For 10 crystals that contain aluminium, the table gives the elastic constant C44, minimum optical phonon frequency, Poisson's ratio and density, all calculated in the unnamed plane-wave code at the r2SCAN level.

```
crystal            C44 (GPa)  min. optical phonon at Γ (cm⁻¹)  Poisson's ratio  density (g/cm³)
ScAlO3 (R32)             108                            212.0            0.281            3.959
AlInO3 (R3c)              98                            151.0            0.261            6.196
LuScAlBiO6 (R3)           73                            110.3            0.303            7.547
Al5CuWMo (P4/mmm)        118                            100.2            0.214            6.859
Ta3Al5 (P4/mmm)          111                             96.3            0.279            8.711
Al5RhW2 (P4/mmm)         103                             87.6            0.296            8.483
Hf2AlCu (P4/mmm)          73                             86.5            0.320           10.628
Al2CuPt (P3m1)            45                             80.2            0.348            8.989
Zr3HfAl2C2 (P3m1)        100                             64.7            0.195            6.407
Al2RhIr (P3m1)            35                             64.5            0.324           10.039
```

The highest Poisson's ratio in the table belongs to Al2CuPt, at 0.348, and the lowest Poisson's ratio belongs to Zr3HfAl2C2, at 0.195. The Poisson's ratio and the elastic constant C44 mostly move in opposite directions, so a higher Poisson's ratio usually means a lower elastic constant C44. Compare Ta3Al5 with Zr3HfAl2C2. Although the Poisson's ratio of Ta3Al5 is higher (0.279 against 0.195), its elastic constant C44 is higher, at 111 GPa against 100 GPa. The Poisson's ratio hardly tells Hf2AlCu and Al2RhIr apart (0.320 against 0.324). The elastic constant C44 does, with 73 GPa against 35 GPa.

Calculations like these don't show whether all of these crystals can actually be made, and some of them exist only on paper.